We calculated the density of states near the Fermi level, maximum atomic spin moment and work function of 11 films that contain cobalt with PW91 in SIESTA, and the table collects the results. Each crystal structure had been relaxed with PBE beforehand.

```
crystal         crystal structure   film  DOS within 0.2 eV of the Fermi level (states/eV per atom)  max. spin moment of an atom (μB)  work function (eV)
CoRu(001)                    P2/m  6.4 Å                                                       1.58                              1.44                 4.8
FeCoNi(11-20)                P3m1  3.8 Å                                                       1.31                              3.03                 4.0
CoPd(001)                   Fd-3m  7.5 Å                                                       1.27                              2.05                 4.6
Co4Pd(010)                   Immm  7.1 Å                                                       1.22                              1.92                 4.4
Co3Ag(100)                 I4/mmm  7.4 Å                                                       1.17                              1.84                 4.2
MnCoNi2(110)                 Pmmm  8.3 Å                                                       1.05                              3.90                 4.4
FeCoPd2(110)                 Pmmm  8.8 Å                                                       0.96                              3.21                 4.7
Fe2Co3(001)                I4/mmm  7.1 Å                                                       0.71                              2.70                 3.7
BaCoCuAs2(100)              I-4m2  8.3 Å                                                       0.70                              1.26                 3.5
La2CoRuO6(010)             P2_1/c  8.6 Å                                                       0.57                              2.52                 4.0
Al4Co(10-11)                 R-3m  4.9 Å                                                       0.52                              0.90                 4.0
```

Knowing the maximum atomic spin moment of a crystal in this table says little about its work function. Of the crystals listed, 3 contain iron. Their mean maximum atomic spin moment is 2.98 μB, compared with 1.98 μB for the others. Among these crystals, Al4Co(10-11) has the smallest maximum atomic spin moment, 0.90 μB, while that of MnCoNi2(110) is largest, 3.90 μB.